**Transverse speed of sound and volume per atom of crystals of three elements**

Here we turn to 14 crystals of three elements. Their transverse speed of sound and volume per atom, as calculated with MACE-MPA-0 in MACE 0.3.16, are listed in the table that follows. The mean atomic mass listed in the table follows from the formula of each crystal and does not depend on the calculations.

| crystal | transverse speed of sound (km/s) | mean atomic mass (u) | volume per atom (Å³) |
|---|---|---|---|
| Sr2HgBi2 (Ibam) | 1.11 | 158.8 | 36.75 |
| MnPtBi (P4_2/mmc) | 1.47 | 153.0 | 22.12 |
| FePd3Pt4 (P-4m2) | 2.15 | 144.4 | 15.15 |
| In3AuSn (Cm) | 0.94 | 132.0 | 25.49 |
| Ni4Bi3Sb (P-3m1) | 2.08 | 122.9 | 19.43 |
| Al5Ga3Au4 (P-43m) | 1.93 | 94.3 | 18.91 |
| ZrHf5N6 (P4/mmm) | 3.18 | 89.0 | 11.75 |
| CoNi3Sn4 (P2/m) | 2.25 | 88.7 | 17.51 |
| HfMoP2 (P-3m1) | 3.49 | 84.1 | 15.66 |
| CeTiS2 (R-3m) | 2.74 | 63.0 | 18.68 |
| YIn4N5 (C2/m) | 3.33 | 61.8 | 13.40 |
| In2CdO4 (spinel) | 2.56 | 58.0 | 14.46 |
| TaMoO4 (Cmmm) | 3.09 | 56.8 | 12.46 |
| VMn2Al (Pm-3m) | 3.94 | 47.0 | 12.32 |

On the whole, crystals with a higher transverse speed of sound tend to have a smaller volume per atom, although the trend is not without exceptions. Looking closely, HfMoP2 and TaMoO4 do not fit the pattern. The transverse speed of sound is 3.49 km/s for HfMoP2 and 3.09 km/s for TaMoO4, while the volume per atom is 15.66 Å³ for HfMoP2 and 12.46 Å³ for TaMoO4, so the volume per atom of HfMoP2 is larger. The transverse speed of sound is highest for VMn2Al, where it reaches 3.94 km/s, and lowest for In3AuSn, where it comes to 0.94 km/s. The 3 crystals that contain bismuth have a mean transverse speed of sound of 1.55 km/s, while the remaining ones average 2.69 km/s.